### Results for density and density of states near the Fermi level of crystals of space group C2/m

The table lists the density and density of states near the Fermi level of 21 crystals of space group C2/m, as calculated with PBE in CP2K. It should be kept in mind that the mean atomic mass is given by the formula alone.

```
crystal     density (g/cm³)  mean atomic mass (u)  DOS within 0.2 eV of the Fermi level (states/eV per atom)
Cd4SeS3                5.93                    78                                                      0.067
GeSiC2                 4.52                    31                                                      0.150
WSiGe                 10.78                    95                                                      0.196
HfNbGa6                8.54                    86                                                      0.227
CaTaPd4P4              7.56                    77                                                      0.255
TaNb3C4                9.42                    63                                                      0.358
TaNb4N5                9.54                    62                                                      0.387
Ta3S4                  9.15                    96                                                      0.416
TiTa2VC4              10.16                    64                                                      0.425
W7Mo                  17.96                   173                                                      0.484
Nb2V2WMo               9.56                    95                                                      0.503
AlRh                   7.69                    65                                                      0.517
Ta3Te4                10.27                   150                                                      0.524
TaAl                  10.16                   104                                                      0.562
Ta2W3                 18.14                   183                                                      0.565
Ti2FeSe2S2             5.36                    53                                                      0.642
MgHf4Pt               12.49                   156                                                      0.658
InCuTe2                6.96                   108                                                      0.672
Ti3Al4                 3.65                    36                                                      0.744
Zr2V2WMo               8.84                    94                                                      1.141
PtIr                  21.41                   194                                                      1.278
```

The lowest density was calculated for Ti3Al4 and the highest for PtIr, with values of 3.65 g/cm³ and 21.41 g/cm³ respectively. Crystals with a higher density tend to have a higher mean atomic mass as well. This tendency is not followed by TiTa2VC4 and InCuTe2. Although TiTa2VC4 has the higher density (10.16 g/cm³, compared with 6.96 g/cm³ for InCuTe2), its mean atomic mass of 64 u is lower than the 108 u of InCuTe2. The lower density of InCuTe2 compared with TiTa2VC4 is accounted for by its volume per atom of 25.9 Å³, against 10.4 Å³. As density is mean atomic mass over volume per atom, this difference in volume more than offsets the heavier atoms of InCuTe2. Although TiTa2VC4 and Ta3Te4 have almost equal densities (10.16 g/cm³ and 10.27 g/cm³), their mean atomic masses are clearly different, at 64 u and 150 u.